### Calculated values of formation energy and band gap: crystals of space group F-43m that contain tellurium

This entry collects formation energy and band gap for 8 crystals of space group F-43m that contain tellurium. The values come from r2SCAN calculations carried out in GPAW. The mean atomic mass given for each crystal follows from its formula alone.

| crystal | mean atomic mass (u) | formation energy (eV/atom) | band gap (eV) |
|---|---|---|---|
| V4GaTe8 | 100 | −0.541 | 0.0 |
| Ta4InTe4Se4 | 128 | −0.669 | 0.0 |
| LaAgPbTeO6 | 68 | −1.563 | 0.9 |
| CaLaAgTeO6 | 51 | −1.937 | 0.6 |
| BaMgCdTeO6 | 50 | −1.982 | 0.8 |
| SrLaAgTeO6 | 56 | −2.016 | 0.7 |
| BaLaAgTeO6 | 61 | −2.040 | 0.8 |
| BaSrMgTeO6 | 47 | −2.553 | 3.3 |

Where the band gap is larger, the formation energy is usually lower, although the relation is not strict. LaAgPbTeO6 does not follow this pattern: its band gap is larger than that of SrLaAgTeO6 (0.9 eV against 0.7 eV), yet its formation energy is higher (−1.563 eV/atom against −2.016 eV/atom).

Calculations of this kind do not show whether all of these crystals can be made, and some exist only on paper.